The table below lists the density, band gap and volume per atom of 10 crystals of four elements. All values were calculated with vdW-DF-C09 in SIESTA.

<table>
<tr><th>crystal</th><th>density (g/cm³)</th><th>band gap (eV)</th><th>volume per atom (Å³)</th></tr>
<tr><td>Nb3AlCuMo3 (Pmm2)</td><td>8.7</td><td>0.00</td><td>15.676</td></tr>
<tr><td>TaNbW2Se8 (P-6m2)</td><td>8.5</td><td>0.00</td><td>20.834</td></tr>
<tr><td>Mo2TeSe2S (P3m1)</td><td>6.8</td><td>0.56</td><td>20.755</td></tr>
<tr><td>Si4Ge4SnPb3 (P1)</td><td>5.9</td><td>0.00</td><td>26.874</td></tr>
<tr><td>BaSrTi2O6 (Pm)</td><td>5.6</td><td>1.89</td><td>12.284</td></tr>
<tr><td>ZrHf2SnS8 (P2/m)</td><td>5.2</td><td>0.00</td><td>21.760</td></tr>
<tr><td>Al3B3Sb2N4 (Cm)</td><td>4.1</td><td>0.00</td><td>13.932</td></tr>
<tr><td>VBrClO (Imm2)</td><td>4.0</td><td>0.00</td><td>18.837</td></tr>
<tr><td>Li2ZnSnS4 (I-42m)</td><td>3.2</td><td>1.66</td><td>21.118</td></tr>
<tr><td>BaNa2SiS4 (I-42m)</td><td>2.9</td><td>2.91</td><td>24.097</td></tr>
</table>

Among these crystals, BaSrTi2O6 had the smallest volume per atom (12.284 Å³) and Si4Ge4SnPb3 the largest (26.874 Å³). Within this set of crystals, the volume per atom and the density showed no clear connection. Density was obtained as the mean atomic mass divided by the volume per atom. With the mass in u and the volume in Å³, the quotient was multiplied by 1.6605 to give g/cm³. For the rest of the table the mean volume per atom was 18.059 Å³, whereas for the 3 crystals that contain tin it was 23.251 Å³.

Calculations of this kind did not establish whether all of these crystals could be made, and some of them existed only on paper.